The table below lists the density of states near the Fermi level and Fermi velocity of 8 crystals of two elements, which I calculated with PBE+D3(BJ) in Quantum ESPRESSO. Before these calculations I had relaxed all crystal structures with PBE. Mean atomic mass is taken from the formula and is not an output of the runs.

```
crystal            mean atomic mass (u)  DOS within 0.2 eV of the Fermi level (states/eV per atom)  mean Fermi velocity (×10⁵ m/s)
InAu (Cmmm)                       155.9                                                       0.41                             9.1
CdTe (rock salt)                  120.0                                                       0.45                             5.5
LiHg (WC type)                    103.8                                                       0.43                             9.2
CaGe2 (I4/mmm)                     61.8                                                       0.44                             8.6
LiAg (R-3m)                        57.4                                                       0.33                            10.1
AlAs (rock salt)                   51.0                                                       0.42                             7.4
CuO (P4_2/mmc)                     39.8                                                       0.57                             2.9
NaS (zinc blende)                  27.5                                                       3.01                             1.2
```

On the whole, the Fermi velocity is lower where the density of states near the Fermi level is higher. An exception is LiHg: its density of states near the Fermi level is higher than that of InAu (0.43 states/eV per atom against 0.41 states/eV per atom), yet its Fermi velocity is higher (9.2 ×10⁵ m/s against 9.1 ×10⁵ m/s). Of all entries, NaS comes out with the highest density of states near the Fermi level (3.01 states/eV per atom). The lowest density of states near the Fermi level is that of LiAg, at 0.33 states/eV per atom.